Calculated net spin moment per atom, volume per atom, formation energy and band gap of crystals of space group Cmm2 that contain oxygen

For each of the 10 crystals of space group Cmm2 that contain oxygen below, the net spin moment per atom, volume per atom, formation energy and band gap were calculated with PBEsol, using the unnamed code.

| crystal | net moment per atom (μB) | volume per atom (Å³) | formation energy (eV/atom) | band gap (eV) |
|---|---|---|---|---|
| HfTi2NbO8 | 0.066 | 11.24 | -3.072 | 0.0 |
| HfTi2VO8 | 0.083 | 10.70 | -2.990 | 0.0 |
| HfTi2WO8 | 0.134 | 11.13 | -2.873 | 0.0 |
| HfTi2MoO8 | 0.167 | 11.08 | -2.857 | 0.0 |
| TiNb2VO8 | 0.243 | 10.95 | -2.719 | 0.0 |
| TaNb2VO8 | 0.262 | 11.30 | -2.615 | 0.0 |
| HfV2WO8 | 0.331 | 10.85 | -2.582 | 0.0 |
| TaV2WO8 | 0.232 | 10.56 | -2.446 | 0.0 |
| Nb2VMoO8 | 0.196 | 10.99 | -2.431 | 0.0 |
| Ca2Eu2As2O | 1.998 | 23.26 | -1.717 | 0.0 |

Crystals with a higher formation energy generally have a larger net spin moment per atom as well, though not without exception. Nb2VMoO8 and TaNb2VO8 run against this trend. The formation energy of Nb2VMoO8 is higher (-2.431 eV/atom versus -2.615 eV/atom), while its net spin moment per atom is smaller (0.196 μB versus 0.262 μB).

As is usual for PBEsol, the calculated band gaps are likely to be smaller than those measured.